### Crystals of two elements: calculated maximum atomic spin moment, mean nearest-neighbour distance and degree of spin polarisation near the Fermi level

Using VASP with r2SCAN, we obtained the maximum atomic spin moment, mean nearest-neighbour distance and degree of spin polarisation near the Fermi level of 6 crystals of two elements, listed below.

```
crystal	structure	max. spin moment of an atom (μB)	mean nearest-neighbour distance (Å)	degree of spin polarisation (%)
Ti3Se4	C2/m	1.18	2.587	46
NiCl3	R-3c	0.96	2.304	61
Co3Ni	Cu3Au type	1.93	2.473	67
Co3C	R-3c	1.35	1.880	70
FeNi3	P4/mmm	2.93	2.470	74
PrB6	Pm-3m	2.10	1.858	91
```

As a general tendency, the degree of spin polarisation near the Fermi level is lower in crystals whose mean nearest-neighbour distance is larger. For Co3Ni and NiCl3 the pattern is reversed: Co3Ni leads in mean nearest-neighbour distance (2.473 Å against 2.304 Å), yet its degree of spin polarisation near the Fermi level is higher (67 % against 61 %).